Computed volume per atom and minimum optical phonon frequency of crystals that contain oxygen

The volume per atom and minimum optical phonon frequency given here for 8 crystals that contain oxygen were obtained by calculation, using PBE+D3(BJ) as implemented in CP2K. The mean atomic mass in the table is not a result of the calculations. It follows directly from the chemical formula.

| crystal | structure | volume per atom (Å³) | min. optical phonon at Γ (cm⁻¹) | mean atomic mass (u) |
|---|---|---|---|---|
| CdPbO2 | P2_1/m | 19.35 | 41.8 | 88 |
| ZnPbO2 | P4/nmm | 18.12 | 31.4 | 76 |
| InCuO2 | P6_3/mmc | 14.16 | 33.0 | 53 |
| ZnO | P4_2/mnm | 12.77 | 42.1 | 41 |
| LiAgO | half-Heusler | 12.57 | 102.6 | 44 |
| ZnO | wurtzite | 12.16 | 78.9 | 41 |
| ZnSnO3 | R32 | 11.85 | 90.6 | 46 |
| Al2GaInO6 | R3 | 9.87 | 158.5 | 33 |

Al2GaInO6 has the highest minimum optical phonon frequency in this set, 158.5 cm⁻¹, while ZnPbO2 has the lowest, 31.4 cm⁻¹. There is a tendency, with some exceptions, for the volume per atom to be smaller in crystals where the minimum optical phonon frequency is higher. Compare CdPbO2 with ZnPbO2. Although CdPbO2 has the higher minimum optical phonon frequency (41.8 cm⁻¹, against 31.4 cm⁻¹ for ZnPbO2), its volume per atom of 19.35 Å³ is larger than the 18.12 Å³ of ZnPbO2. The minimum optical phonon frequency hardly separates CdPbO2 (41.8 cm⁻¹) from ZnO (P4_2/mnm) (42.1 cm⁻¹), whereas the volume per atom does: 19.35 Å³ for CdPbO2 and 12.77 Å³ for ZnO (P4_2/mnm).